**Computed shear modulus, elastic constant C11, bulk modulus and volume per atom for crystals of space group P-4m2**

For 11 crystals of space group P-4m2, the shear modulus, elastic constant C11, bulk modulus and volume per atom were computed with MACE-MPA-0+D3(BJ) in MACE 0.3.16, and the results appear in the table.

| crystal | shear modulus (GPa) | C11 (GPa) | bulk modulus (GPa) | volume per atom (Å³) |
|---|---|---|---|---|
| YScN2 | 30.1 | 175.69 | 125.47 | 16.12 |
| GaAlAs2 | 35.6 | 139.16 | 80.83 | 22.85 |
| GaAlSb2 | 26.1 | 101.25 | 58.10 | 28.80 |
| AlTlSb2 | 16.7 | 79.82 | 51.54 | 32.56 |
| AlBP2 | 42.1 | 128.59 | 83.54 | 15.08 |
| InAlSb2 | 20.4 | 85.51 | 51.62 | 31.63 |
| Al2GaInSb4 | 23.1 | 92.89 | 54.80 | 30.20 |
| ZrHfO4 | 47.6 | 349.44 | 187.76 | 11.31 |
| LiInSe2 | 14.5 | 69.73 | 37.80 | 25.43 |
| Al2GaInN4 | 91.0 | 336.74 | 178.84 | 11.78 |
| YAlN2 | 25.8 | 236.43 | 133.48 | 13.89 |

The largest volume per atom belonged to AlTlSb2 (32.56 Å³), the smallest to ZrHfO4 (11.31 Å³). Broadly, the crystals with the higher bulk moduli were those with the smaller volumes per atom. One exception was InAlSb2 compared with LiInSe2. Its bulk modulus was higher, at 51.62 GPa versus 37.80 GPa, but its volume per atom, at 31.63 Å³, was larger than the 25.43 Å³ of LiInSe2.